Change in volume per atom, distance to the site's neighbours and substitution energy across point defects in crystals that contain germanium

The table below collects the change in volume per atom, distance to the site's neighbours and substitution energy for 8 point defects in crystals that contain germanium, computed with PET-OMAD-S in UPET 0.3.1.

```
crystal    crystal structure                      defect  change in volume (%)  mean distance to neighbours (Å)  substitution energy (eV)
Si4Ge3                  Imm2   P-doped, cell of 28 atoms                 -0.51                            2.343                      0.26
IrGe4                 P3_121  Ru-doped, cell of 30 atoms                 -0.22                            2.515                      0.31
Cu3Ge                  P-6m2  As-doped, cell of 36 atoms                  0.46                            2.667                      0.31
ZnGeO3                   R3c  Ga-doped, cell of 40 atoms                  0.52                            1.942                     -0.31
SiGe2Sn                 P3m1  Bi-doped, cell of 36 atoms                  0.90                            2.689                      0.77
Si5Ge                   P3m1  Sb-doped, cell of 36 atoms                  1.34                            2.562                      0.85
Ge3Sn3N8                Imm2  Sb-doped, cell of 28 atoms                  2.53                            2.085                      1.25
Hf2V2SiGe               P4mm  Zr-doped, cell of 24 atoms                  2.65                            2.677                      0.43
```

Most of the time, the crystal with the higher substitution energy is also the one with the larger change in volume per atom. Not every pair fits. With 0.31 eV, Ru-doped IrGe4 has a higher substitution energy than Ga-doped ZnGeO3 (-0.31 eV), and still its change in volume per atom of -0.22 % is smaller than that of Ga-doped ZnGeO3, 0.52 %. Of all the crystals here, Sb-doped Ge3Sn3N8 gives the highest substitution energy, 1.25 eV, and Ga-doped ZnGeO3 the lowest substitution energy, -0.31 eV.